The table below lists the transverse speed of sound, lattice parameter a, density and band gap of 12 crystals of space group Cmmm that contain indium, calculated with PBEsol in VASP 6.6.1.

| crystal | transverse speed of sound (km/s) | a (Å) | density (g/cm³) | band gap (eV) |
|---|---|---|---|---|
| In3Pb | 0.87 | 4.6162 | 8.5 | 0.0 |
| In3CoNi2 | 2.63 | 5.1223 | 8.6 | 0.0 |
| In3Ni2Cu | 2.35 | 5.3075 | 8.5 | 0.0 |
| In3Ni2Ag | 2.23 | 5.5620 | 8.6 | 0.0 |
| In3Ni2Au | 2.13 | 5.5661 | 9.9 | 0.0 |
| Al3In | 1.98 | 5.9907 | 4.4 | 0.0 |
| Sc2AlInN4 | 5.12 | 6.2662 | 5.5 | 0.8 |
| ScAlIn2N4 | 4.21 | 6.3314 | 6.6 | 1.1 |
| Sc3InN4 | 4.99 | 6.3549 | 5.5 | 0.7 |
| YAlIn2N4 | 3.83 | 6.4638 | 7.0 | 0.5 |
| YSc2InN4 | 4.50 | 6.4652 | 5.9 | 0.7 |
| Y3InN4 | 4.01 | 6.7313 | 6.5 | 0.8 |

The transverse speed of sound ranges from 0.87 km/s for In3Pb to 5.12 km/s for Sc2AlInN4. As the band gap becomes larger, the transverse speed of sound mostly becomes higher too, with some exceptions.

Compare ScAlIn2N4 with Sc3InN4: ScAlIn2N4 has the larger band gap (1.1 eV against 0.7 eV) but the lower transverse speed of sound (4.21 km/s against 4.99 km/s). The series In3Ni2Cu 2.35 km/s, In3Ni2Ag 2.23 km/s, In3Ni2Au 2.13 km/s differs in one element only, taken successively down its group. Along it, the transverse speed of sound falls each time.